### Mean nearest-neighbour distance and density for a set of crystals that contain germanium

Calculations with r2SCAN in the unnamed code gave the mean nearest-neighbour distance and density of the 13 crystals that contain germanium in this table.

| crystal | structure | mean nearest-neighbour distance (Å) | density (g/cm³) |
|---|---|---|---|
| Ni3PtSi3Ge | Pm | 2.318 | 8.4 |
| Co2CuGe2 | Pmma | 2.391 | 8.6 |
| BeCu2GeTe2Se2 | C2 | 2.375 | 5.6 |
| CoNiCuGe2 | Pm | 2.403 | 8.5 |
| GeSn2C | Cm | 2.348 | 6.1 |
| HgGeSnO | R3m | 2.256 | 7.1 |
| TaWGe | P3m1 | 2.646 | 14.0 |
| CoGe2 | I4/mmm | 2.508 | 8.1 |
| Ge2Se3S | C2 | 2.303 | 4.2 |
| Cu3Ge | Cu3Au type | 2.597 | 8.8 |
| In2CdGeO6 | P-6m2 | 1.986 | 6.5 |
| Ni4Si3Ge | Pm | 2.279 | 6.6 |
| ZrGe3O8 | Cmmm | 1.910 | 5.9 |

Of these, TaWGe has the largest mean nearest-neighbour distance (2.646 Å) and ZrGe3O8 the smallest mean nearest-neighbour distance (1.910 Å). Crystals with a higher density mostly have a larger mean nearest-neighbour distance. The tendency does not hold for HgGeSnO against BeCu2GeTe2Se2. With a density of 7.1 g/cm³ against 5.6 g/cm³, HgGeSnO still has a mean nearest-neighbour distance of 2.256 Å, which is smaller than the 2.375 Å of BeCu2GeTe2Se2. The tendency fails for In2CdGeO6 and Ge2Se3S too. With 6.5 g/cm³ against 4.2 g/cm³, the density of In2CdGeO6 is higher, yet its mean nearest-neighbour distance, 1.986 Å, is smaller than the 2.303 Å found for Ge2Se3S.